We ran PBEsol calculations in VASP for 16 films with (100) faces that contain oxygen, and the table gives their electron affinity and mean nearest-neighbour distance.

```
crystal,crystal structure,film,electron affinity (eV),mean nearest-neighbour distance (Å)
Bi2SO2(100),I4/mmm,7.6 Å,3.343,2.29
BaSrHf2O6(100),I-42m,8.7 Å,2.305,2.12
LaScO3(100),Pnma,11.5 Å,2.028,2.11
MgPbO2(100),P4/nmm,8.0 Å,3.164,2.11
SrHfO3(100),Pnma,8.6 Å,2.276,2.10
Hf3Sn2O10(100),–,"9 Å, Sn at the surface",5.054,2.07
Mg2Sn3O8(100),C2/m,14.8 Å,3.969,2.02
Zn2GeSn2O8(100),C2/m,5.2 Å,4.919,1.93
MgZn2O3(100),C2,9.7 Å,3.901,1.93
MgTa2O6(100),P4_2/mnm,7.1 Å,4.901,1.92
HfGeO4(100),Cmmm,13.1 Å,6.695,1.90
LiCuO2(100),C2/m,5.0 Å,5.682,1.89
HfTiO4(100),P-42_1m,9.4 Å,4.588,1.89
Ta2O5(100),Pmmn,3.8 Å,3.826,1.88
GeO2(100),rutile,4.4 Å,5.980,1.82
SnSiO4(100),P-42_1m,6.7 Å,5.805,1.79
```

There is a tendency for the electron affinity to be smaller in crystals whose mean nearest-neighbour distance is larger. The tendency does not hold for Hf3Sn2O10(100) and Ta2O5(100). The mean nearest-neighbour distance of Hf3Sn2O10(100) is larger, at 2.07 Å against 1.88 Å, but its electron affinity is larger: 5.054 eV against 3.826 eV.